### Calculation of Young's modulus, minimum optical phonon frequency and bulk modulus for crystals of three elements

Calculations were carried out with UPET at the PET-OMat-S level for 13 crystals of three elements. The Young's modulus, minimum optical phonon frequency and bulk modulus obtained are listed below.

| crystal | structure | Young's modulus (GPa) | min. optical phonon at Γ (cm⁻¹) | bulk modulus (GPa) |
|---|---|---|---|---|
| SiSnPb | Cm | 51.80 | 32.81 | 39 |
| V4SeS7 | R3m | 62.58 | 81.76 | 46 |
| AgAuSn8 | C222 | 22.72 | 21.35 | 49 |
| YTiSn | P4/nmm | 89.07 | 78.47 | 72 |
| CoAg2Sn | P4/nmm | 67.56 | 58.31 | 93 |
| ZnCoO2 | P3m1 | 97.09 | 89.31 | 132 |
| Ga2In3N5 | Cm | 181.42 | 97.08 | 134 |
| Ag2AuRu | Pmm2 | 118.63 | 62.03 | 136 |
| PdPtSi2 | Pm | 169.95 | 37.84 | 157 |
| Ti3MoSi4 | Pm | 233.84 | 166.75 | 159 |
| NbFeP | half-Heusler | 257.57 | 283.64 | 194 |
| Sc4Al3N7 | C2/m | 362.58 | 119.44 | 206 |
| Zr5HfN6 | Pmmm | 329.72 | 100.95 | 239 |

- Of all entries, NbFeP has the highest minimum optical phonon frequency and AgAuSn8 the lowest, with 283.64 cm⁻¹ and 21.35 cm⁻¹ respectively.
- Crystals with a higher Young's modulus tend to have a higher minimum optical phonon frequency as well.
- Not every pair fits. For PdPtSi2 the Young's modulus is 169.95 GPa and the minimum optical phonon frequency is 37.84 cm⁻¹. For V4SeS7 they are 62.58 GPa and 81.76 cm⁻¹. The minimum optical phonon frequency of PdPtSi2 is lower, although its Young's modulus is higher.
- For the 4 entries that contain tin, the minimum optical phonon frequency averages 47.73 cm⁻¹. The remaining entries average 115.42 cm⁻¹.